Computed density of states near the Fermi level and work function across films with (10-10) faces that contain nitrogen

Below you'll find density of states near the Fermi level and work function of 8 films with (10-10) faces that contain nitrogen, as calculated with r2SCAN in VASP 6.6.1. For the structures themselves, a prior relaxation with PBEsol was used.

```
crystal	crystal structure	film	DOS within 0.2 eV of the Fermi level (states/eV per atom)	work function (eV)
Ta5NbN6(10-10)	P-62m	13.5 Å	0.29	4.63
TaMoN2(10-10)	P-3m1	7.4 Å	0.40	4.40
TiMoN2(10-10)	P-3m1	7.4 Å	0.57	4.24
TaNb3N4(10-10)	–	10 Å, Ta at the surface	0.42	4.18
TaN(10-10)	–	8 Å, Ta at the surface	0.38	3.99
HfTiN2(10-10)	P-3m1	5.3 Å	0.30	3.99
NbN(10-10)	NiAs type	10.2 Å	0.40	3.80
Zr2HfCN2(10-10)	P-3m1	8.4 Å	0.34	3.63
```

The highest density of states near the Fermi level in the table belongs to TiMoN2(10-10) at 0.57 states/eV per atom, and the lowest to Ta5NbN6(10-10) at 0.29 states/eV per atom. Comparing work function with density of states near the Fermi level across the table, I don't see a clear pattern.